## Shear modulus, bulk modulus and density in a set of crystals that contain germanium

Calculations with PBE in VASP provide the shear modulus, bulk modulus and density of 9 crystals that contain germanium, which are given in the table below.

```
crystal           shear modulus (GPa)  bulk modulus (GPa)  density (g/cm³)
Ge2Sn2Te3Se (Cm)                 18.4                30.1             5.94
TiGeO4 (F-43m)                   21.4                97.1             2.21
Ge3Sn5 (P-43m)                   25.7                42.8             5.32
GeTe (rock salt)                 41.2                48.8             6.11
Si3Ge2Sn (P3m1)                  43.8                64.0             4.05
SiGe (Pmm2)                      56.0                74.6             3.81
ZrGeO4 (P2_1)                    56.5               177.2             5.75
HfGeN2 (R-3m)                    98.3               161.2             8.99
Si3Ge3N8 (R-3m)                 200.8               253.9             5.27
```

The shear modulus is highest for Si3Ge3N8, at 200.8 GPa, and lowest for Ge2Sn2Te3Se, at 18.4 GPa. A tendency can be seen in the table: a higher shear modulus mostly comes with a higher bulk modulus. GeTe and TiGeO4 form an exception: with shear modulus values of 41.2 GPa and 21.4 GPa, the bulk modulus of GeTe (48.8 GPa) is lower than that of TiGeO4 (97.1 GPa). For the 3 crystals that contain silicon, the shear modulus averages 100.2 GPa, against 43.6 GPa for the other crystals. The shear modulus of SiGe, 56.0 GPa, lies close to that of ZrGeO4, 56.5 GPa. The bulk modulus, however, is 74.6 GPa for SiGe and 177.2 GPa for ZrGeO4.